### Crystals of space group Pm: lattice parameter b and minimum direct gap

The table covers 11 crystals of space group Pm. Their lattice parameter b and minimum direct gap were not measured but calculated, using PBE+D4 as implemented in CP2K 2026.2. The mean atomic mass was worked out from the formula and was not part of the computed results.

```
crystal	b (Å)	minimum direct gap (eV)	mean atomic mass (u)
Cd3HgSe4	4.3599	0.16	107
RbLaAl2As2	4.0564	0.20	71
KLaAl2As2	4.0486	0.22	64
Al2GaInSb4	4.4045	0.23	91
CsLaAl2As2	4.0900	0.30	79
Cd3HgTe4	4.6372	0.35	131
ZnCd3Te2Se2	4.3912	0.39	102
Cd3HgS4	4.1825	0.65	83
Sb4TeSeS2I4	4.1429	1.07	105
Al7GaAs8	4.0174	1.48	54
Al2GaInN4	3.2227	1.69	37
```

At the two ends of the range of lattice parameter b stood Cd3HgTe4 with 4.6372 Å and Al2GaInN4 with 3.2227 Å. In most pairs of crystals, the one with the higher mean atomic mass also had the larger lattice parameter b. Not every pair followed it. Cd3HgSe4 had a higher mean atomic mass than Al2GaInSb4 (107 u against 91 u), but a lattice parameter b of 4.3599 Å, which was smaller than the 4.4045 Å of Al2GaInSb4. For the series KLaAl2As2 4.0486 Å, RbLaAl2As2 4.0564 Å, CsLaAl2As2 4.0900 Å, where one element was replaced by the next heavier one in its group each time, the lattice parameter b rose throughout. Of the crystals in the table, 4 contain cadmium. Their mean lattice parameter b was 4.3927 Å, against 3.9975 Å for the others.